Table of mean nearest-neighbour distance and formation energy for crystals of space group C2/c

For 15 crystals of space group C2/c, the mean nearest-neighbour distance and formation energy were calculated with SevenNet-l3i5, using SevenNet, and are collected in the table. The mean atomic mass is not a calculated result. It follows directly from the chemical formula.

| crystal | mean nearest-neighbour distance (Å) | formation energy (eV/atom) | mean atomic mass (u) |
|---|---|---|---|
| Fe5B2 | 2.06 | -0.31 | 43 |
| GdNbS4 | 2.45 | -1.31 | 63 |
| LiAuO2 | 2.03 | -0.83 | 59 |
| GdNbSe4 | 2.59 | -1.11 | 94 |
| SiO2 | 1.62 | -2.79 | 20 |
| TiSiGe | 2.58 | -0.50 | 50 |
| ZnGeO3 | 1.81 | -1.55 | 37 |
| LaYSi2O7 | 1.77 | -3.19 | 36 |
| GdNbO4 | 1.98 | -3.07 | 52 |
| PtP2 | 2.26 | -0.64 | 86 |
| MoP4 | 2.25 | -0.37 | 44 |
| Sc3InN4 | 2.25 | -1.38 | 38 |
| LiInSi2O6 | 1.72 | -2.41 | 27 |
| YTaSe4 | 2.57 | -1.09 | 98 |
| Mn5B2 | 2.08 | -0.30 | 42 |

In general, the mean atomic mass is higher where the mean nearest-neighbour distance is larger. An exception is seen for Sc3InN4 and GdNbO4: Sc3InN4 has the larger mean nearest-neighbour distance of the two (2.25 Å against 1.98 Å), yet its mean atomic mass is lower (38 u against 52 u).

A further exception is given by TiSiGe and PtP2: the mean nearest-neighbour distance of TiSiGe is larger (2.58 Å against 2.26 Å), yet its mean atomic mass is lower (50 u against 86 u). The mean nearest-neighbour distance increases steadily down the group in the series GdNbO4 1.98 Å, GdNbS4 2.45 Å, GdNbSe4 2.59 Å, in which only one element is varied.